### Crystals that contain cobalt: mean nearest-neighbour distance and minimum optical phonon frequency

The table lists the mean nearest-neighbour distance and minimum optical phonon frequency of 10 crystals that contain cobalt, as calculated with LDA in SIESTA.

```
crystal       structure  mean nearest-neighbour distance (Å)  min. optical phonon at Γ (cm⁻¹)
Al2CoRu          P4/mmm                               2.4834                            184.1
HfCo2Si2         I4/mmm                               2.3257                            146.5
ZrCoAs     half-Heusler                               2.4857                            227.8
FeCo2Ni            P2/m                               2.4297                            140.8
TiTaAl5Co        P4/mmm                               2.6391                             54.4
TaCo2Ir          P4/mmm                               2.5894                            130.2
Al3Co        Cu3Au type                               2.6327                            154.4
Al2CoMo          P4/mmm                               2.4833                            135.2
TaCo2Cu          P4/mmm                               2.4921                            154.3
CoPtGe2            P2_1                               2.3893                             63.6
```

For ZrCoAs, a minimum optical phonon frequency of 227.8 cm⁻¹ is calculated, which is the highest in the table. The lowest minimum optical phonon frequency is that of TiTaAl5Co, 54.4 cm⁻¹. When the mean nearest-neighbour distance and the minimum optical phonon frequency are compared across the table, no consistent relation is found. A nearly equal mean nearest-neighbour distance (2.4857 Å and 2.4833 Å) does not imply a similar minimum optical phonon frequency, as is seen for ZrCoAs and Al2CoMo, with 227.8 cm⁻¹ and 135.2 cm⁻¹.